### Films that contain silicon: work function and surface energy

Calculations with PBEsol in GPAW 26.7.0 gave the work function and surface energy of the 13 films that contain silicon in this table.

```
crystal,crystal structure,film,work function (eV),surface energy (J/m²)
Li2Si(11-20),R-3m,8.6 Å,3.276,0.7
ZrSiTe(100),P4/nmm,3.7 Å,4.608,1.2
ZrSi(010),NiAs type,9.6 Å,4.408,1.4
Si2GeC(110),Pmn2_1,9.2 Å,4.354,1.5
TiSi(10-10),NiAs type,11.8 Å,4.327,1.5
PdPtSiGe(100),Pmn2_1,5.4 Å,4.712,1.5
Co2NiSi6(11-20),P-3m1,5.7 Å,4.917,1.9
ZrSi2(001),Fddd,6.7 Å,3.574,1.9
TiTaSi2Ge2(100),C2,6.4 Å,4.305,2.0
WSiGe(0001),P3_212,4.5 Å,4.608,2.0
HfPtSi(110),Pnma,10.0 Å,4.168,2.4
MoSiGe(100),I4mm,4.9 Å,4.795,2.5
FeMoSi2(001),P2_1,14.0 Å,3.926,2.7
```

Sorting by work function does not sort the crystals by surface energy in any clear way. At 4.917 eV, the work function of Co2NiSi6(11-20) is the largest. At 3.276 eV, that of Li2Si(11-20) is the smallest.